**Results for crystals of space group Cm: maximum atomic spin moment and formation energy**

This page collects calculated maximum atomic spin moment and formation energy for 10 crystals of space group Cm. The calculations used PBEsol as implemented in VASP. The mean atomic mass is not a calculated result. It follows from the formula.

| crystal | max. spin moment of an atom (μB) | formation energy (eV/atom) | mean atomic mass (u) |
|---|---|---|---|
| Co3Ni3Pd4 | 1.9 | 0.060 | 78 |
| Ni2Pt7Ir | 0.7 | 0.009 | 168 |
| Fe3Ni3Se4 | 2.6 | -0.085 | 66 |
| MnIn2AgSe3S | 3.9 | -0.339 | 83 |
| Ti2FeTe3Se | 1.9 | -0.636 | 88 |
| MnFeP2 | 0.6 | -0.745 | 43 |
| FeRuBi2O6 | 3.4 | -1.080 | 67 |
| MnZnO2 | 4.1 | -1.405 | 38 |
| TaNbCoO6 | 2.6 | -2.279 | 48 |
| LiTiV2O6 | 1.5 | -2.566 | 25 |

Crystals with a higher formation energy mostly have a higher mean atomic mass as well. Co3Ni3Pd4 and Ti2FeTe3Se break the pattern. Co3Ni3Pd4 has the higher formation energy, 0.060 eV/atom to -0.636 eV/atom, but its mean atomic mass is lower, 78 u to 88 u.